**Results for crystals of space group P3m1 that contain tellurium: maximum zone-centre phonon frequency without LO shift, minimum optical phonon frequency, c-axis lattice thermal conductivity at 300 K and formation energy**

This table holds calculated maximum zone-centre phonon frequency without LO shift, minimum optical phonon frequency, c-axis lattice thermal conductivity at 300 K and formation energy for 11 crystals of space group P3m1 that contain tellurium. The method was PET-OMAD-S, run in UPET 0.3.1.

```
crystal,"max. phonon at Γ, no LO shift (cm⁻¹)",min. optical phonon at Γ (cm⁻¹),c-axis lattice thermal conductivity at 300 K (W/(m K)),formation energy (eV/atom)
HgZnTe2,171.5,24.4,0.82,-0.2473
HgCdTe2,142.7,19.4,1.23,-0.2534
Cd3HgTe4,155.2,18.1,1.38,-0.3167
ZnCdTe2,176.0,33.3,3.26,-0.3715
Cd6Te3Se2S,265.6,18.6,2.46,-0.4547
MgHgTe2,240.2,20.9,0.97,-0.4700
Zn6Te3Se2S,304.0,26.9,5.79,-0.5169
MgCd2Te3,251.1,25.0,4.27,-0.5275
MgZn2Te3,272.3,35.2,9.56,-0.5309
Zn2Cd2TeS3,319.6,27.9,2.03,-0.5549
Mg2Zn2TeS3,385.8,44.7,3.16,-0.8965
```

Mg2Zn2TeS3 has the highest minimum optical phonon frequency in the table, at 44.7 cm⁻¹. Cd3HgTe4 has the lowest, at 18.1 cm⁻¹. Crystals with a higher minimum optical phonon frequency mostly have a lower formation energy.

HgZnTe2 and Cd6Te3Se2S break the tendency. With 24.4 cm⁻¹, the minimum optical phonon frequency of HgZnTe2 is higher than the 18.6 cm⁻¹ of Cd6Te3Se2S. Its formation energy, -0.2473 eV/atom, is higher than the -0.4547 eV/atom of Cd6Te3Se2S. ZnCdTe2 and MgCd2Te3 form another exception. ZnCdTe2 has the higher minimum optical phonon frequency, 33.3 cm⁻¹ against 25.0 cm⁻¹. Its formation energy is nonetheless higher, -0.3715 eV/atom against -0.5275 eV/atom. The mean minimum optical phonon frequency is 32.1 cm⁻¹ for the 6 crystals that contain zinc. It is 20.4 cm⁻¹ for the remaining ones.